The density of states near the Fermi level and formation energy of 17 crystals that contain gold are given in the table below. None of these values is measured: each was calculated with PBE in GPAW.

```
crystal,structure,DOS within 0.2 eV of the Fermi level (states/eV per atom),formation energy (eV/atom)
AuB3P3,Pm,0.16,0.1563
MnNi2Au,Pmm2,0.94,0.0258
Au6GeSn,Pmm2,0.29,-0.0183
Cd6AgAu,R-3m,0.28,-0.0283
In2Au3Bi,C2/m,0.41,-0.0610
AgAuSn2,P-3m1,0.38,-0.1027
Ni4CuAuSn2,R-3m,0.54,-0.1122
Cu3Au2PdSn2,Pm,0.29,-0.1171
Au5PdSn2,Pmm2,0.30,-0.1408
In3Ni2Au,Cmmm,0.52,-0.1951
AlCuAu2,I-4m2,0.26,-0.2530
InAuPdPt,Pmm2,0.29,-0.3125
Ta2Au2P3Cl3,Amm2,0.41,-0.3791
Zn2AuPd,Heusler,0.32,-0.3794
Hf2Au,I4/mmm,0.36,-0.4477
BaZrAl4Au4,P4mm,0.51,-0.5215
La2GaAgAu4,R-3m,0.51,-0.6197
```

Knowing the density of states near the Fermi level of a crystal in this table does not say much about its formation energy. In3Ni2Au and La2GaAgAu4 have almost the same density of states near the Fermi level (0.52 states/eV per atom and 0.51 states/eV per atom), but their formation energy differs clearly, at −0.1951 eV/atom and −0.6197 eV/atom. The density of states near the Fermi level is highest for MnNi2Au, at 0.94 states/eV per atom, and lowest for AuB3P3, at 0.16 states/eV per atom.